**Crystals of three elements: calculated density of states near the Fermi level and Fermi velocity**

Below are calculated values of the density of states near the Fermi level and Fermi velocity for 12 crystals of three elements. The method is PBE+rVV10L, and the program is VASP 6.6.1. The geometry of each crystal was relaxed beforehand, using PBEsol.

```
crystal            DOS within 0.2 eV of the Fermi level (states/eV per atom)  mean Fermi velocity (×10⁵ m/s)
Si2GeC (R3m)                                                            0.24                            8.24
PtTeS (P3m1)                                                            0.27                            4.92
WSiC2 (R3m)                                                             0.39                            3.42
WMoN2 (P-3m1)                                                           0.44                            7.44
MgNi2Sn (Heusler)                                                       0.49                            6.60
CuPtS2 (P-3m1)                                                          0.50                            5.23
NiPtS2 (P-3m1)                                                          0.56                            3.40
Ni2BiAs (P-6m2)                                                         0.60                            5.62
Mn2AlCu (Pmmm)                                                          0.79                            3.19
CrAlMo (I4mm)                                                           0.88                            2.79
FeNiTe2 (P-3m1)                                                         0.94                            3.04
Ta2CoRu (P4/mmm)                                                        0.99                            2.87
```

The density of states near the Fermi level ranges from 0.24 states/eV per atom for Si2GeC to 0.99 states/eV per atom for Ta2CoRu. In most cases, a higher density of states near the Fermi level goes with a lower Fermi velocity. The tendency fails for MgNi2Sn and PtTeS. Of the two, MgNi2Sn has the higher density of states near the Fermi level, with 0.49 states/eV per atom against 0.27 states/eV per atom. But the Fermi velocity of MgNi2Sn is higher: 6.60 ×10⁵ m/s against 4.92 ×10⁵ m/s.